We calculated the lattice parameter a, effective electron mass, effective hole mass and lattice parameter b of 8 crystals of space group I2_12_12_1 that contain selenium with PBEsol, using VASP 6.6.1, and the results are given below.

```
crystal	a (Å)	electron mass (mₑ)	hole mass (mₑ)	b (Å)
Cd2SeS	5.9618	0.08	0.2	5.9625
GaAgSeS	5.6747	0.09	0.2	5.8725
MgCdTeSe	6.2340	0.13	0.3	6.2405
AlAgTeSe	6.0426	0.11	0.3	6.1821
MgCdSeS	5.8624	0.17	0.4	5.8670
SnSeS	5.7057	0.22	0.4	5.8755
LiGaSeS	5.6187	0.28	0.5	5.7742
TiSeS	5.4725	1.32	0.8	5.5056
```

Crystals with a larger lattice parameter b mostly had a larger lattice parameter a as well. GaAgSeS and MgCdSeS went against this. GaAgSeS had the larger lattice parameter b, 5.8725 Å against 5.8670 Å, but its lattice parameter a, 5.6747 Å, was smaller than the 5.8624 Å of MgCdSeS. Averaged over the 3 crystals that contain cadmium, the lattice parameter a was 6.0194 Å, compared with 5.7028 Å for the others.